### Calculated distance to the site's neighbours, change in volume per atom and substitution energy for zirconium-doped crystals that contain copper

For 7 zirconium-doped crystals that contain copper, the distance to the site's neighbours, change in volume per atom and substitution energy were calculated with PBEsol using the unnamed plane-wave code, and the table gives the results.

| crystal | crystal structure | defect | mean distance to neighbours (Å) | change in volume (%) | substitution energy (eV) |
|---|---|---|---|---|---|
| Cu3BiSe4 | I-42m | Zr-doped, cell of 32 atoms | 2.56 | -1.090 | -2.309 |
| Cu2ZnSnSe4 | I-4 | Zr-doped, cell of 40 atoms | 2.55 | -0.176 | -1.767 |
| Ti2CuAg | P4mm | Zr-doped, cell of 32 atoms | 2.92 | 1.310 | 0.164 |
| LaYCu2Sb4 | P4mm | Zr-doped, cell of 32 atoms | 3.20 | -2.304 | 1.667 |
| Cu2ZnSnS4 | I-42m | Zr-doped, cell of 32 atoms | 2.43 | -0.148 | -2.533 |
| ScCu2N2Cl | P-6m2 | Zr-doped, cell of 24 atoms | 2.24 | 0.902 | -0.562 |
| Ti2Cu | I4/mmm | Zr-doped, cell of 27 atoms | 2.88 | 1.424 | 0.174 |

At 1.667 eV, the substitution energy of Zr-doped LaYCu2Sb4 is the highest in the set, and at -2.533 eV, that of Zr-doped Cu2ZnSnS4 is the lowest. The substitution energy and the distance to the site's neighbours mostly rise together across the table. The tendency fails for Zr-doped ScCu2N2Cl and Zr-doped Cu3BiSe4. Although Zr-doped ScCu2N2Cl has the higher substitution energy, -0.562 eV against -2.309 eV, its distance to the site's neighbours of 2.24 Å is smaller than the 2.56 Å of Zr-doped Cu3BiSe4.